## Table of lattice parameter a, shear modulus and transverse speed of sound, crystals of space group Pa-3

Calculations with LDA in SIESTA gave lattice parameter a, shear modulus and transverse speed of sound for 10 crystals of space group Pa-3. The results are listed below.

| crystal | a (Å) | shear modulus (GPa) | transverse speed of sound (km/s) |
|---|---|---|---|
| PdTe2 | 6.5787 | 31.68 | 1.938 |
| GeO2 | 4.7032 | 161.96 | 4.924 |
| ZrTe2 | 7.0327 | 20.95 | 1.780 |
| PtTe2 | 6.6022 | 32.60 | 1.771 |
| TiSe2 | 6.2317 | 34.18 | 2.460 |
| HfS2 | 6.1670 | 40.93 | 2.441 |
| RuO2 | 4.7922 | 172.04 | 4.628 |
| HfSe2 | 6.4692 | 35.21 | 2.065 |
| TiS2 | 5.8930 | 35.34 | 3.118 |
| WS2 | 5.8065 | 60.82 | 2.689 |

- GeO2 has the highest transverse speed of sound in the table, 4.924 km/s. The lowest transverse speed of sound belongs to PtTe2, with 1.771 km/s.
- Where the transverse speed of sound is higher, the lattice parameter a is mostly smaller.
- ZrTe2 and PtTe2 break the trend. The transverse speed of sound is higher for ZrTe2 (1.780 km/s) than for PtTe2 (1.771 km/s). The lattice parameter a is larger for ZrTe2 (7.0327 Å) than for PtTe2 (6.6022 Å).
- The crystals that contain tellurium number 3. Their transverse speed of sound is 1.830 km/s on average, against 3.189 km/s for the others.